Listed below are the lattice parameters a of 17 crystals of space group P4/mmm that contain nitrogen, as calculated with PBEsol in ABINIT. The mean atomic mass is not a result of the calculations. It follows directly from the chemical formula.

```
crystal,mean atomic mass (u),a (Å)
Nb4CN3,53.21,3.11
CsWN2F,72.75,3.99
Al5InN6,27.81,2.96
Hf3TaN4,96.56,3.16
Ti4CN3,30.69,2.99
HfTiN2,63.59,3.10
RbWN2F,63.26,3.95
ScAlN2,24.99,3.03
ScGaN2,35.67,3.08
ZrHfN2,74.43,3.20
YScN2,40.47,3.31
YAl5N6,25.65,3.05
ZrTaCN,74.55,3.17
Hf3TiN4,79.92,3.14
ScTiN2,30.21,3.06
ScHfN2,62.87,3.17
Ti3NbN4,36.57,3.01
```

On the whole, mean atomic mass follows lattice parameter a: where the lattice parameter a is larger, the mean atomic mass tends to be higher. Against this tendency, RbWN2F has a larger lattice parameter a than Hf3TaN4 (3.95 Å against 3.16 Å) but a lower mean atomic mass (63.26 u against 96.56 u). Hf3TaN4 and ScHfN2 have nearly the same lattice parameter a (3.16 Å and 3.17 Å) but clearly different mean atomic mass: 96.56 u against 62.87 u. Not all of the crystals here are known to be makeable, and calculations like these cannot show it. Some exist only on paper.